This table collects calculated minimum direct gaps for 9 crystals of space group P2_1/c that contain oxygen. The method throughout is LDA, and the program is Quantum ESPRESSO. All structures were first relaxed with PBEsol. Only then were the listed properties calculated, with a different method. The mean atomic mass is not a result of the calculations. It follows directly from the chemical formula.

```
crystal    minimum direct gap (eV)  mean atomic mass (u)
LiCO2                        3.323                 12.74
SiGeO4                       2.982                 27.45
SnSiO4                       2.065                 35.13
NbNO                         1.683                 40.97
WTeO6                        1.809                 50.93
Pb2P2O7                      3.859                 53.49
CaLa2HfO6                    4.521                 59.24
BaLa2ZrO6                    2.378                 60.24
La2ZrPbO6                    1.051                 67.22
```

The minimum direct gap ranges from 1.051 eV for La2ZrPbO6 to 4.521 eV for CaLa2HfO6. For these crystals the minimum direct gap and the mean atomic mass appear unrelated, at least in any way that is clear from the table. Not all crystals in this list are known to be makeable, and calculations like these cannot settle that. Some exist only on paper.